**Crystals that contain vanadium: density, shear modulus, elastic constant C44 and elastic constant C12**

For 12 crystals that contain vanadium, the table gives density, shear modulus, elastic constant C44 and elastic constant C12. The values come from PET-OMat-S calculations run in UPET.

```
crystal	structure	density (g/cm³)	shear modulus (GPa)	C44 (GPa)	C12 (GPa)
VW2N3	P-6m2	12.952	173.2	131.45	186.2
ZrVMnOs	F-43m	10.779	78.1	58.37	127.9
TaVMoC2	R3m	10.112	128.0	114.64	134.5
VAg8	I4/mmm	9.535	22.7	38.53	55.9
VFeSb	half-Heusler	7.831	61.0	44.02	84.9
VFe	CsCl type	7.441	54.6	74.68	184.2
VMoC2	R-3m	7.307	183.6	203.01	152.6
Nb3V2N5	I4/mmm	7.290	126.8	86.78	271.9
ZrVN2	R-3m	6.701	124.3	160.42	141.2
V3CrO6	R3	4.694	80.5	90.11	153.3
V4SeS7	R3m	3.918	24.6	30.06	35.7
Li4VO4	I-4	2.052	20.5	29.59	40.0
```

On the whole, elastic constant C44 follows shear modulus: where the shear modulus is higher, the elastic constant C44 tends to be higher. TaVMoC2 and ZrVN2 go against this: TaVMoC2 has the higher shear modulus of the two (128.0 GPa against 124.3 GPa), yet its elastic constant C44 is lower, 114.64 GPa against 160.42 GPa.